Minimum direct gap, effective hole mass and mean nearest-neighbour distance of crystals that contain oxygen

I calculated the minimum direct gap, effective hole mass and mean nearest-neighbour distance of 14 crystals that contain oxygen with revPBE+D3(BJ), using CP2K, and collected the results in the table below. Whether each of these crystals can be made is not something these calculations can tell. A few exist only on paper.

| crystal | structure | minimum direct gap (eV) | hole mass (mₑ) | mean nearest-neighbour distance (Å) |
|---|---|---|---|---|
| MgSiO3 | C2/m | 4.940 | 2.686 | 1.7063 |
| SrPbO2 | Pma2 | 1.098 | 0.274 | 2.3907 |
| Al2O3 | C2/m | 5.128 | 3.773 | 1.7851 |
| SiO2 | rutile | 5.358 | 1.296 | 1.7654 |
| Si2SnO6 | C2 | 3.638 | 2.808 | 1.6637 |
| CsNaI2O8 | R-3m | 1.892 | 3.567 | 2.0198 |
| Zn3N2O8 | P2_1/c | 3.342 | 1.985 | 1.5369 |
| PbO | Pbcm | 2.036 | 1.861 | 2.2859 |
| Li2AlGaO4 | C2/m | 5.076 | 1.159 | 1.9684 |
| RbAgO | P4/nmm | 0.608 | 3.194 | 2.2683 |
| Ge2N2O | Cmc2_1 | 3.044 | 1.816 | 1.8019 |
| CaPbO2 | Pmma | 1.025 | 0.254 | 2.3781 |
| RbNaO | P4/nmm | 1.081 | 2.881 | 2.3855 |
| RbNaI2O8 | R-3m | 1.802 | 3.183 | 2.0034 |

Of all the crystals here, Al2O3 has the largest effective hole mass (3.773 mₑ) and CaPbO2 the smallest effective hole mass (0.254 mₑ). Knowing the mean nearest-neighbour distance of a crystal in this table tells little about its effective hole mass.